Table of bulk modulus, Debye temperature, Young's modulus and lattice parameter a for crystals of space group Pm-3m that contain nitrogen

This section reports calculated values of the bulk modulus, Debye temperature, Young's modulus and lattice parameter a for 10 crystals of space group Pm-3m that contain nitrogen. All calculations were carried out in UPET 0.3.1 at the PET-OMat-S level.

```
crystal  bulk modulus (GPa)  elastic Debye temperature (K)  Young's modulus (GPa)   a (Å)
GaFe3N               142.42                         568.78                    273  3.7170
ZnCr3N               152.72                         505.59                    206  3.8388
Ho3YN4               157.28                         495.47                    294  4.8826
Mn4N                 193.27                         611.79                    302  3.7470
Sc3TiN4              204.13                         891.25                    389  4.4429
Hf3InN4              221.02                         445.77                    295  4.5890
CdIr3N               232.54                         274.87                    177  4.1506
HgIr3N               233.19                         212.86                    121  4.1666
ZnIr3N               238.06                         278.83                    173  4.0807
Zr3WN4               262.57                         505.26                    285  4.5293
```

The data suggest that Debye temperature and Young's modulus are linked, in the sense that a higher Young's modulus is mostly found together with a higher Debye temperature. A counterexample is provided by GaFe3N and Hf3InN4. The former has the higher Debye temperature, 568.78 K as opposed to 445.77 K, but the lower Young's modulus, 273 GPa as opposed to 295 GPa. ZnCr3N and Ho3YN4 also depart from the tendency. The Debye temperature of ZnCr3N is higher (505.59 K compared with 495.47 K), but its Young's modulus is lower, at 206 GPa against 294 GPa for Ho3YN4. Descending one group of the periodic table in the series ZnIr3N 173 GPa, CdIr3N 177 GPa, HgIr3N 121 GPa, the Young's modulus follows no uniform direction. For the rest of the table the mean Young's modulus is 292 GPa, whereas for the 3 crystals that contain iridium it is 157 GPa. The highest Young's modulus in the table belongs to Sc3TiN4 (389 GPa), whereas the lowest Young's modulus is found for HgIr3N (121 GPa).